The volume per atom and formation energy of 8 crystals that contain vanadium were computed with PET-OMat-S in UPET. The table collects the results.

```
crystal,volume per atom (Å³),formation energy (eV/atom)
ZrVW (Imma),17.67,-0.08
Nb5V2 (C2/m),17.02,0.06
VRuSi (half-Heusler),15.52,-0.26
LiVS2 (R-3m),14.82,-1.07
TaVMoP3 (P3m1),14.60,-0.78
VNiP (half-Heusler),13.47,-0.30
VSiC2 (P-4m2),11.16,0.13
VMoC2 (P-3m1),9.93,-0.15
```

In this set, the formation energy does not follow the volume per atom in any clear way. The volume per atom is largest for ZrVW and smallest for VMoC2.